Volume per atom, band gap and effective hole mass for a set of crystals that contain bromine

Listed here are 14 crystals that contain bromine together with their volume per atom, band gap and effective hole mass, each obtained from a rev-vdW-DF2 calculation in VASP 6.6.1.

| crystal | structure | volume per atom (Å³) | band gap (eV) | hole mass (mₑ) |
|---|---|---|---|---|
| Ca3SnBr8 | P3m1 | 32.69 | 2.289 | 2.721 |
| SiBr4 | P2_1/c | 32.71 | 3.767 | 2.668 |
| BrF3 | Cmc2_1 | 15.71 | 1.998 | 1.827 |
| PdBrCl | Cc | 25.13 | 0.579 | 1.818 |
| Ge3SnBr8 | P-6m2 | 32.70 | 1.666 | 1.709 |
| Ge3I4Br2 | P-3m1 | 33.75 | 1.177 | 1.412 |
| GePbI2Br2 | R-3m | 35.47 | 1.309 | 1.276 |
| BiBrO | P4/nmm | 21.19 | 2.120 | 1.065 |
| K2CdBr2F2 | P4/mmm | 27.40 | 2.781 | 0.947 |
| SbSBr | Pnma | 26.56 | 1.605 | 0.727 |
| NaInBrCl | Amm2 | 29.19 | 1.910 | 0.635 |
| In2IBr | Amm2 | 34.80 | 1.147 | 0.313 |
| InBr | Cmcm | 32.19 | 1.117 | 0.299 |
| SiH5CBrN2Cl2 | Pmm2 | 14.97 | 1.267 | 0.243 |

No clear connection between the volume per atom and the effective hole mass can be seen among these crystals. The volume per atom is largest for GePbI2Br2 and smallest for SiH5CBrN2Cl2, with values of 35.47 Å³ and 14.97 Å³. Ge3SnBr8 and InBr have nearly the same volume per atom, 32.70 Å³ and 32.19 Å³, but clearly different effective hole masses, 1.709 mₑ and 0.299 mₑ. For the 3 crystals in the table that contain iodine, the mean volume per atom comes to 34.67 Å³. The remaining crystals have a mean of 26.40 Å³.